# Results for crystals that contain hydrogen: volume per atom and density

Listed here are volume per atom and density for 16 crystals that contain hydrogen. They were obtained from calculations with VASP 6.6.1 at the PBE level. Mean atomic masses in the table are derived from the formulae, not from the calculations.

\begin{tabular}{lrrr}
\hline
crystal & mean atomic mass (u) & volume per atom (Å³) & density (g/cm³) \\
\hline
CuBiH3 (cubic perovskite) & 55.11 & 14.5 & 6.3 \\
MoH3 (Fm-3m) & 24.74 & 5.8 & 7.1 \\
Zr3H2 (R-3m) & 55.14 & 14.5 & 6.3 \\
ErH4 (Pm-3m) & 34.26 & 13.6 & 4.2 \\
Li2H (P4/mmm) & 4.96 & 11.2 & 0.7 \\
Li2Al3H9 (P4/mmm) & 7.42 & 10.6 & 1.2 \\
K16H (Pm) & 36.86 & 69.4 & 0.9 \\
ZrH4 (Cmmm) & 19.05 & 8.0 & 4.0 \\
Mo3H (ReO3 type) & 72.21 & 14.8 & 8.1 \\
La4H (C2/m) & 111.33 & 30.7 & 6.0 \\
Ti3H (ReO3 type) & 36.15 & 15.7 & 3.8 \\
Hf3H8 (P6/mmm) & 49.41 & 9.9 & 8.3 \\
Al2H3 (R-3m) & 11.40 & 9.1 & 2.1 \\
LiTmH4 (Pmmm) & 29.98 & 8.9 & 5.6 \\
CuH2 (P6/mmm) & 21.85 & 6.4 & 5.7 \\
Ga2SnH6 (Fm-3m) & 29.36 & 11.8 & 4.1 \\
\hline
\end{tabular}

Of the crystals listed, K16H has the largest volume per atom, at 69.4 Å³, and MoH3 the smallest, at 5.8 Å³. In general, the mean atomic mass is higher where the volume per atom is larger. The relation is a tendency, not a rule.

The tendency does not hold for Li2H compared with MoH3. With a larger volume per atom (11.2 Å³, against 5.8 Å³ for MoH3), Li2H has a lower mean atomic mass, 4.96 u against 24.74 u. Another case: with volume per atom values of 13.6 Å³ for ErH4 and 9.9 Å³ for Hf3H8, ErH4 has the larger volume per atom, while its mean atomic mass of 34.26 u is lower than the value of 49.41 u found for Hf3H8.